The following table covers 16 point defects in crystals that contain zirconium and gives their gap between filled and empty levels, maximum shift of a host atom and outward shift of the neighbours as calculated with PBEsol in the unnamed plane-wave code.

```
crystal     crystal structure                                                      defect  gap between filled and empty levels (eV)  max. shift of a host atom (Å)  mean outward shift of neighbours (Å)
ZrHf2N4                  Cmcm                         Hf-on-Zr antisite, cell of 42 atoms                                     0.000                          0.020                                 -0.01
ZrAg3Bi3S8               R-3m            Ag-on-S antisite (5-fold site), cell of 30 atoms                                     0.000                          0.564                                 -0.01
Zr2AuIrSn2                R3m                                Au vacancy, cell of 23 atoms                                     0.000                          0.198                                 -0.13
ZrHf2TiS8                   –  S vacancy (next to 2 Hf and 1 Ti), sheet, cell of 35 atoms                                     0.000                          0.371                                  0.35
ZrTlCuN2                P-4m2                                Cu vacancy, cell of 39 atoms                                     0.000                          0.210                                  0.10
Ce2ZrS6                 P-3m1                                Ce vacancy, cell of 35 atoms                                     0.000                          0.433                                  0.11
BaZrS3                   Pnma                                Ba vacancy, cell of 39 atoms                                     0.000                          0.114                                  0.04
ZrO2                 P4_2/mnm                                Zr vacancy, cell of 23 atoms                                     0.067                          1.046                                  0.44
ZrHfGe2O8                 I-4                  Ge vacancy (site 2 of 2), cell of 23 atoms                                     0.294                          0.188                                  0.17
ZrTiPb2O6                Pmm2                  O vacancy (next to 2 Zr), cell of 29 atoms                                     0.658                          0.154                                  0.02
ZrHf2SeS5                   –     Se-on-S antisite (site 2 of 3), sheet, cell of 36 atoms                                     0.849                          0.024                                  0.01
ZrSi4GeN8                C2/m                         Zr-on-Ge antisite, cell of 56 atoms                                     1.131                          0.143                                  0.12
ZrHfTi2O8                C222                         Hf-on-Ti antisite, cell of 36 atoms                                     2.630                          0.123                                  0.09
ZrHf2TiO8                 I-4           Zr-on-Hf antisite (8-fold site), cell of 48 atoms                                     3.437                          0.012                                  0.01
Zr2HfTiO8               I-42m                         Hf-on-Zr antisite, cell of 48 atoms                                     3.462                          0.008                                 -0.01
ZrHfO4                 P2_1/m                         Hf-on-Zr antisite, cell of 24 atoms                                     4.278                          0.011                                 -0.01
```

Averaged over the 7 crystals that contain oxygen, the gap between filled and empty levels is 2.118 eV. The other crystals average 0.220 eV. In general, where the maximum shift of a host atom is larger, the gap between filled and empty levels is smaller. The trend fails for the Ge vacancy in ZrHfGe2O8 against the Hf-on-Zr antisite in ZrHf2N4: the Ge vacancy in ZrHfGe2O8 leads in maximum shift of a host atom (0.188 Å against 0.020 Å), but its gap between filled and empty levels is larger (0.294 eV against 0.000 eV).